For this table we calculated the effective electron mass and band gap of 15 crystals that contain fluorine, using PBEsol as implemented in FLEUR. The structures used here were relaxed beforehand with PBE. The mean atomic mass is not a calculated result. It follows directly from the formula.

| crystal | mean atomic mass (u) | electron mass (mₑ) | band gap (eV) |
|---|---|---|---|
| PbClF (P6_3/mmc) | 87.2 | 0.6 | 3.42 |
| BaPbF4 (R-3m) | 70.1 | 0.6 | 4.64 |
| SrPbF4 (R-3m) | 61.8 | 0.6 | 4.53 |
| CsCdF3 (cubic perovskite) | 60.5 | 0.4 | 3.10 |
| Ba3CdF8 (Pm-3m) | 56.4 | 0.6 | 4.41 |
| BaSrCl2F2 (Imma) | 55.6 | 0.6 | 5.51 |
| RbF (rock salt) | 52.2 | 0.5 | 5.38 |
| Cd2SnF6 (Cmmm) | 50.8 | 0.6 | 2.02 |
| BaSrF4 (P4/mmm) | 50.2 | 0.5 | 6.31 |
| CsCaF3 (cubic perovskite) | 46.0 | 0.5 | 6.71 |
| Ca2PbF6 (P-3m1) | 44.6 | 0.7 | 4.71 |
| Sr3CdF8 (Pm-3m) | 43.9 | 0.6 | 4.62 |
| ZnF2 (rutile) | 34.5 | 0.4 | 3.39 |
| Na5AgF6 (P2/m) | 28.1 | 0.7 | 2.33 |
| MgZnF4 (Cmmm) | 27.6 | 0.5 | 4.73 |

At the upper end of the band gap range is CsCaF3, with 6.71 eV. At the lower end is Cd2SnF6, with 2.02 eV. In this table, effective electron mass and band gap do not appear to be related in any clear way. The 4 crystals that contain strontium have a mean band gap of 5.24 eV. The others average 4.08 eV.

Measured band gaps are usually larger than those calculated with PBEsol.